For 10 crystals of space group C2/c, the band gap on the k-point mesh and volume per atom given here were calculated with PBE+U, using VASP. Zero stands for any gap under 0.1 eV.

| crystal | gap on the k-point mesh (eV) | volume per atom (Å³) |
|---|---|---|
| NbMnGaO5 | 2.37 | 12.82 |
| MnAl4O7 | 3.19 | 12.06 |
| Ta2Cd2NiO8 | 2.73 | 12.56 |
| BaGdBr5 | 3.00 | 31.57 |
| K3FeAs2O8 | 2.37 | 15.20 |
| LaVSO6 | 1.90 | 12.20 |
| NiS2O5 | 3.23 | 12.94 |
| LiMn2PbF9 | 0.97 | 13.95 |
| BaGa2Fe2O7 | 3.09 | 15.90 |
| Cr4HgO7 | 0.78 | 14.53 |

Among these crystals, BaGdBr5 has the largest volume per atom, at 31.57 Å³, and MnAl4O7 the smallest, at 12.06 Å³. No clear connection between the band gap on the k-point mesh and the volume per atom can be seen among these crystals.